Crystals with the half-Heusler structure: density, Fermi velocity and lattice parameter a

This table gives calculated values of density, Fermi velocity and lattice parameter a for 10 crystals with the half-Heusler structure. The calculations were done with TM in VASP 6.6.1. Bear in mind that the mean atomic mass needs no calculation of this kind, since it comes straight from the formula.

```
crystal	density (g/cm³)	mean Fermi velocity (×10⁵ m/s)	a (Å)	mean atomic mass (u)
LiMgSb	4.13	5.771	6.27	51.00
PdPtSi	12.03	6.194	5.67	109.86
CoPtSi	11.59	6.247	5.45	94.03
MgAuSb	8.56	6.585	6.43	114.35
MgAgSb	6.26	7.024	6.46	84.64
InNiSb	8.38	7.193	6.16	98.42
InNiBi	10.02	7.517	6.33	127.50
PtSiGe	9.92	8.716	5.83	98.60
PtRhSi	12.29	8.997	5.61	108.69
InNiSn	8.46	9.893	6.12	97.41
```

For these crystals, the mean atomic mass and the Fermi velocity do not appear to be related in any clear way. The mean Fermi velocity is 6.460 ×10⁵ m/s for the 3 crystals that contain magnesium, and 7.822 ×10⁵ m/s for those that do not. The highest Fermi velocity in this table is that of InNiSn, 9.893 ×10⁵ m/s, while the lowest is that of LiMgSb, 5.771 ×10⁵ m/s. Although PdPtSi and PtRhSi are almost level in mean atomic mass (109.86 u against 108.69 u), the Fermi velocity of PdPtSi is 6.194 ×10⁵ m/s and that of PtRhSi is 8.997 ×10⁵ m/s.